### Calculated values of change in volume per atom, distance to the site's neighbours, substitution energy and density of states near the Fermi level for tantalum-doped crystals

The table collects the calculated change in volume per atom, distance to the site's neighbours, substitution energy and density of states near the Fermi level of 11 tantalum-doped crystals, obtained with PBE as implemented in VASP 6.6.1.

```
crystal    crystal structure                      defect  change in volume (%)  mean distance to neighbours (Å)  substitution energy (eV)  DOS within 0.4 eV of the Fermi level (states/eV per atom)
ZrHf2C3                P-3m1  Ta-doped, cell of 24 atoms                 -1.43                            2.283                     0.164                                                        0.2
Hf2S                P6_3/mmc  Ta-doped, cell of 24 atoms                 -1.06                            2.569                     1.035                                                        0.5
Zr3HfCN3                 R3m  Ta-doped, cell of 32 atoms                 -0.91                            2.279                     1.059                                                        0.3
Hf2NbN3                P-3m1  Ta-doped, cell of 24 atoms                 -0.07                            2.215                     0.255                                                        0.3
TiAl4Cu               P4/nmm  Ta-doped, cell of 24 atoms                 -0.03                            2.750                     0.502                                                        0.6
ScNbIr6B               F-43m  Ta-doped, cell of 36 atoms                 -0.01                            2.841                    -0.226                                                        0.4
TiNbN2                  Pmm2  Ta-doped, cell of 32 atoms                  0.04                            2.195                     0.041                                                        0.6
IrWO4                   Cmmm  Ta-doped, cell of 24 atoms                  0.60                            2.017                    -2.657                                                        0.3
Al5CuWMo              P4/mmm  Ta-doped, cell of 32 atoms                  0.76                            2.819                     0.150                                                        0.2
RuWO5                   Pmma  Ta-doped, cell of 28 atoms                  0.77                            1.962                    -2.236                                                        0.2
LiInMo3O8               P3m1  Ta-doped, cell of 26 atoms                  1.16                            2.044                    -1.387                                                        0.1
```

An inverse relation between substitution energy and change in volume per atom is seen: the crystals with a higher substitution energy mostly show a smaller change in volume per atom. An exception to this tendency is provided by Ta-doped Zr3HfCN3 and Ta-doped ZrHf2C3: Ta-doped Zr3HfCN3 has the higher substitution energy of the two (1.059 eV against 0.164 eV), yet its change in volume per atom (-0.91 %) is larger than that of Ta-doped ZrHf2C3 (-1.43 %). The 3 crystals that contain oxygen have a mean substitution energy of -2.093 eV, compared with 0.372 eV for the remaining crystals.